Calculated density and volume per atom of crystals that contain technetium

The table below lists the density and volume per atom of 7 crystals that contain technetium, as calculated with PET-OMat-S in UPET. No calculation enters the mean atomic mass, which is determined by the formula of each crystal.

| crystal | structure | density (g/cm³) | volume per atom (Å³) | mean atomic mass (u) |
|---|---|---|---|---|
| NiTc | P4/mmm | 10.37 | 12.537 | 77.85 |
| NiTc | P4/nmm | 10.31 | 12.611 | 77.85 |
| OsTcO6 | P4/mmm | 6.01 | 13.273 | 47.90 |
| ReTcO6 | P4/mmm | 5.89 | 13.396 | 47.40 |
| TcWO6 | P4/mmm | 5.66 | 13.841 | 47.10 |
| AlTc2 | I4/mmm | 8.72 | 14.148 | 73.66 |
| Sr3Tc2O8 | R-3m | 4.81 | 15.577 | 44.99 |

Of all entries, the volume per atom is largest for Sr3Tc2O8 and smallest for NiTc (P4/mmm), the values being 15.577 Å³ and 12.537 Å³ respectively. In general, a larger volume per atom goes together with a lower density in this set, although the relation is not strict. One departure from this pattern concerns AlTc2 and ReTcO6. The volume per atom of AlTc2 is larger (14.148 Å³ against 13.396 Å³), while its density is higher (8.72 g/cm³ against 5.89 g/cm³). For AlTc2, the mean atomic mass is 73.66 u, while for ReTcO6 it is 47.40 u. This difference accounts for the greater density of AlTc2, despite its larger volume per atom. Separating the 4 crystals that contain oxygen from the others gives mean volume per atom values of 14.022 Å³ and 13.099 Å³ respectively.